This table holds distance to the site's neighbours, substitution energy and maximum gap near the Fermi level of 8 point defects in crystals that contain selenium, all worked out by calculation in the unnamed code with PBEsol.

| crystal | crystal structure | defect | mean distance to neighbours (Å) | substitution energy (eV) | max. gap near the Fermi level (eV) |
|---|---|---|---|---|---|
| Ga2Se2S | Imm2 | Te-doped, cell of 45 atoms | 2.611 | 0.62 | 1.236 |
| Zn4BeTe2Se3 | Imm2 | Li-doped, cell of 30 atoms | 2.562 | -0.30 | 1.167 |
| Zn3Ga2Se6 | R3 | Li-doped, cell of 33 atoms | 2.462 | 0.15 | 1.119 |
| MgCdSeS | Pmm2 | P-doped, cell of 32 atoms | 2.513 | 2.83 | 1.093 |
| Sb4SeS5 | P2_1/m | As-doped, cell of 40 atoms | 2.697 | 1.39 | 0.803 |
| GaInSe2 | – | Pb-doped, sheet, cell of 32 atoms | 2.849 | 1.28 | 0.692 |
| AlCuSe2 | I-42d | Br-doped, cell of 32 atoms | 3.147 | 1.59 | 0.594 |
| IrSnSe | P2_1/c | In-doped, cell of 36 atoms | 2.725 | 0.82 | 0.453 |

Crystals with a larger maximum gap near the Fermi level mostly have a smaller distance to the site's neighbours. Te-doped Ga2Se2S goes against this. Its maximum gap near the Fermi level is larger than that of Li-doped Zn3Ga2Se6 (1.236 eV against 1.119 eV), yet its distance to the site's neighbours is larger (2.611 Å against 2.462 Å). The smallest distance to the site's neighbours is that of Li-doped Zn3Ga2Se6, 2.462 Å. The largest is that of Br-doped AlCuSe2, 3.147 Å.

The defects are neutral. Their energies are for atoms exchanged with the pure elements.